This table collects the minimum direct gap and ionisation energy of 10 films with (110) faces. Each value was calculated in GPAW 26.7.0 with PBE0@PBE. The geometries had been optimized with PBEsol prior to the calculations reported here.

```
crystal	crystal structure	film	minimum direct gap (eV)	ionisation energy (eV)
K2SiF6(110)	Fm-3m	8.6 Å	9.655	10.6
RbBr(110)	CsCl type	14.4 Å	5.612	6.5
Cd2As2O7(110)	–	11 Å, O at the surface	4.786	9.0
Al2Ga5N7(110)	–	11 Å, Al at the surface	3.758	6.8
MgCdTe2(110)	I-42d	6.9 Å	3.401	6.3
Cs2PtBr6(110)	Fm-3m	15.0 Å	3.103	7.6
In2AsP(110)	–	8 Å, As at the surface	2.438	5.6
SiGe(110)	zinc blende	15.7 Å, H-capped	2.075	5.1
AlIn2N3(110)	–	11 Å, Al at the surface	1.803	6.5
In2AsN(110)	–	9 Å, N at the surface	0.658	5.6
```

A crystal with a larger minimum direct gap usually also has a higher ionisation energy, with some exceptions. One counterexample is RbBr(110), whose minimum direct gap of 5.612 eV is larger than that of Cs2PtBr6(110) (3.103 eV). Its ionisation energy of 6.5 eV is nevertheless lower than the 7.6 eV found for Cs2PtBr6(110). Another counterexample is given by In2AsP(110) and AlIn2N3(110). With 2.438 eV, the minimum direct gap of In2AsP(110) is larger than the 1.803 eV of AlIn2N3(110), whereas the ionisation energy of In2AsP(110), 5.6 eV, is lower than that of AlIn2N3(110), 6.5 eV.